The table below gives the minimum direct gap and transverse speed of sound of 17 crystals that contain indium, calculated with PBE in VASP.

\begin{tabular}{lrrr}
\hline
crystal & structure & minimum direct gap (eV) & transverse speed of sound (km/s) \\
\hline
InS & Pnnm & 1.697 & 1.779 \\
LiInS2 & I-42d & 2.167 & 2.260 \\
NaInF4 & R-3m & 4.155 & 2.303 \\
Al3InSb4 & P-43m & 0.779 & 2.422 \\
ZnAlInS4 & R3m & 1.377 & 2.680 \\
LaIn2N3 & P-3m1 & 0.778 & 2.704 \\
ScInCu2O4 & P-3m1 & 0.969 & 2.772 \\
AlGaIn2P4 & P-42m & 1.150 & 3.119 \\
Ga2InP3 & P6\_3mc & 0.800 & 3.124 \\
ScInSiGeO7 & P1 & 3.149 & 3.509 \\
Al2InP3 & Cmc2\_1 & 1.877 & 3.542 \\
ScAlIn2O6 & P-6m2 & 2.293 & 3.564 \\
YInN2 & I4\_1/amd & 1.223 & 3.620 \\
YSc2In2N5 & C2/m & 1.508 & 4.007 \\
ScAlIn2N4 & P2/m & 1.183 & 4.070 \\
Na2AlInSi4O12 & C2 & 4.337 & 4.085 \\
Sc2InN3 & Immm & 1.629 & 4.556 \\
\hline
\end{tabular}

The largest minimum direct gap belongs to Na2AlInSi4O12 (4.337 eV), and the smallest minimum direct gap to LaIn2N3 (0.778 eV). Across these crystals, the transverse speed of sound and the minimum direct gap vary without any clear relation to each other. ScAlIn2N4 and Na2AlInSi4O12 have nearly the same transverse speed of sound (4.070 km/s and 4.085 km/s) but clearly different values of minimum direct gap (1.183 eV and 4.337 eV).